For 6 crystals of space group Cccm, the minimum direct gap and volume per atom were calculated with r2SCAN, using VASP, and the results are collected in the table. The column of mean atomic mass comes from the formula, not from the calculations.

```
crystal	minimum direct gap (eV)	volume per atom (Å³)	mean atomic mass (u)
Ga2PbTe4	1.11	32.767	122
BaGa2Te4	0.98	36.051	112
CaGa2Te4	0.81	31.987	99
SrIn2Se4	2.30	29.835	90
SrGa2Se4	2.31	27.215	78
SrAl2Se4	3.75	27.110	65
```

The largest volume per atom in this set belongs to BaGa2Te4 (36.051 Å³) and the smallest to SrAl2Se4 (27.110 Å³). In most pairs of crystals, the one with the higher mean atomic mass also has the larger volume per atom.

The tendency does not hold for Ga2PbTe4 compared with BaGa2Te4. With 122 u its mean atomic mass is higher than the 112 u of BaGa2Te4, while its volume per atom of 32.767 Å³ is smaller than 36.051 Å³. The series SrAl2Se4 27.110 Å³, SrGa2Se4 27.215 Å³, SrIn2Se4 29.835 Å³ replaces one element by the next one down its group at each step, and the volume per atom increases every time. Splitting the table into the 3 crystals that contain selenium and the rest gives mean volume per atom values of 28.053 Å³ and 33.602 Å³.